### Crystals of space group R3m that contain sulfur, calculated refractive index, elastic constant C11 and elastic constant C44

Calculated values (PBE, VASP) of the refractive index, elastic constant C11 and elastic constant C44 are listed for 6 crystals of space group R3m that contain sulfur. The mean atomic mass follows directly from the formula and was not calculated.

```
crystal,long-wavelength refractive index,C11 (GPa),C44 (GPa),mean atomic mass (u)
BaSrSO,2.15,77,32,68
CuSbSO,3.21,147,18,58
MgCdS2,2.23,85,16,50
MgZnSeS,2.32,94,18,50
KNbS3,3.20,78,2,46
NaCu3SO,2.28,42,5,44
```

Range of the elastic constant C44: from 2 GPa for KNbS3 to 32 GPa for BaSrSO. The elastic constant C44 tends to be higher where the mean atomic mass is higher. KNbS3 and NaCu3SO go against this. KNbS3 has the higher mean atomic mass (46 u against 44 u), yet its elastic constant C44 is lower: 2 GPa against 5 GPa.